Using WC calculations run in Elk 10.4.9, the Fermi velocity and density of states near the Fermi level were determined for 14 crystals that contain tantalum. The results are shown below. The geometries were taken from an earlier relaxation with PBE. Of the quantities in the table, the mean atomic mass is the one that follows from the formula rather than from a calculation.

```
crystal,mean Fermi velocity (×10⁵ m/s),DOS within 0.2 eV of the Fermi level (states/eV per atom),mean atomic mass (u)
TaAl2Cu (I4/mmm),2.7,1.11,74.61
TaCrC2 (P4/mmm),3.2,0.56,64.24
TaC (WC type),3.7,0.83,96.48
TaGe (P6_3/mmc),3.8,0.90,126.79
TaCu (P4/mmm),4.7,0.88,122.25
TaAl (P4/mmm),5.6,0.38,103.97
ZrTaSi2 (Pmmm),5.7,0.53,82.09
TaIr3 (Cu3Au type),6.0,0.37,189.40
ZrTaC2 (P4/mmm),7.3,0.29,74.05
HfTaC2 (R-3m),7.3,0.28,95.87
TaW3 (P2/m),7.5,0.36,183.12
Ta2SiGe (Pmmm),7.7,0.43,115.65
TaWC2 (P4/mmm),8.1,0.41,97.20
TaNbC2 (P4/mmm),8.5,0.34,74.47
```

In these crystals, a higher density of states near the Fermi level generally goes along with a lower Fermi velocity. Comparing TaWC2 with ZrTaC2 shows a departure from the tendency: TaWC2 has the higher density of states near the Fermi level (0.41 states/eV per atom versus 0.29 states/eV per atom) but the higher Fermi velocity (8.1 ×10⁵ m/s versus 7.3 ×10⁵ m/s). The two ends of the range in density of states near the Fermi level are marked by TaAl2Cu, with 1.11 states/eV per atom, and by HfTaC2, with 0.28 states/eV per atom.